All values in the following table come from MACE-MPA-0 calculations in MACE and give the formation energy and Debye temperature of 11 crystals of three elements.

| crystal | formation energy (eV/atom) | elastic Debye temperature (K) |
|---|---|---|
| FeCoPd2 (Cm) | -0.0032 | 335 |
| ZrV2N3 (C2/m) | -1.2363 | 563 |
| Ba3Sn2O7 (I4/mmm) | -2.4148 | 400 |
| HfSO (P2_13) | -2.6571 | 363 |
| La2Br3Cl3 (P-6) | -2.3885 | 203 |
| CrWP4 (Cm) | -0.3574 | 511 |
| LiGa2Ag (P2/m) | -0.1884 | 215 |
| HfGeO4 (C2/m) | -2.6912 | 295 |
| ZrNbC2 (Pmmn) | -0.7342 | 722 |
| ZnCo3C (Pm-3m) | -0.0261 | 512 |
| TiMo3N2 (Imm2) | -0.5993 | 481 |

Of all the crystals in the table, ZrNbC2 has the highest Debye temperature at 722 K, while La2Br3Cl3 has the lowest at 203 K. No clear trend links the Debye temperature to the formation energy in the data shown here.